# Point defects in crystals that contain bromine, outward shift of the neighbours, defect formation energy and maximum shift of a host atom from calculation

We report calculated outward shift of the neighbours, defect formation energy and maximum shift of a host atom for 11 point defects in crystals that contain bromine. Calculations used MACE-MPA-0+D3(BJ) in MACE 0.3.16.

| crystal | crystal structure | defect | mean outward shift of neighbours (Å) | defect formation energy (eV) | max. shift of a host atom (Å) |
|---|---|---|---|---|---|
| KNaBr2F8 | I422 | Br vacancy, cell of 23 atoms | 0.881 | 4.05 | 1.871 |
| Sr4SiIBr3 | P-43m | Br vacancy, cell of 35 atoms | 0.146 | 3.87 | 0.516 |
| RbKIBr | P4/mmm | Rb vacancy, cell of 31 atoms | 0.073 | 3.51 | 0.137 |
| LiBr | I4/mmm | Br vacancy, +2% biaxial strain in the (001) plane, cell of 31 atoms | 0.204 | 3.31 | 0.245 |
| BeBr2 | Ibam | Br vacancy, cell of 29 atoms | 0.363 | 1.29 | 0.369 |
| Zr4BrN4Cl3 | – | Br-on-Cl antisite (site 2 of 2), sheet, cell of 36 atoms | 0.008 | 0.33 | 0.036 |
| LiBiBr2Cl2 | Cmmm | Br-on-Cl antisite, cell of 24 atoms | 0.113 | 0.33 | 0.124 |
| Sn2I3Br | P3m1 | I-on-Br antisite, cell of 24 atoms | 0.080 | 0.28 | 0.111 |
| AgSbBr4 | P2/m | Ag vacancy, cell of 23 atoms | 0.027 | 0.27 | 0.102 |
| MgBr2 | CdI2 type | Mg vacancy, −0.5% biaxial strain in the (0001) plane, cell of 26 atoms | 0.065 | 0.16 | 0.069 |
| CdBr2 | R-3m | Cd vacancy, cell of 35 atoms | 0.104 | -0.43 | 0.112 |

The Br vacancy in KNaBr2F8 has the largest maximum shift of a host atom in the table (1.871 Å), and the Br-on-Cl antisite in Zr4BrN4Cl3 has the smallest maximum shift of a host atom (0.036 Å). In most cases the maximum shift of a host atom is larger where the outward shift of the neighbours is larger. For the Cd vacancy in CdBr2 and the Rb vacancy in RbKIBr the trend does not hold: the Cd vacancy in CdBr2 has the larger outward shift of the neighbours (0.104 Å, 0.073 Å for the Rb vacancy in RbKIBr), and its maximum shift of a host atom of 0.112 Å is smaller than the 0.137 Å of the Rb vacancy in RbKIBr. Only neutral defects are considered. Atoms added or removed are taken from or returned to the pure elements.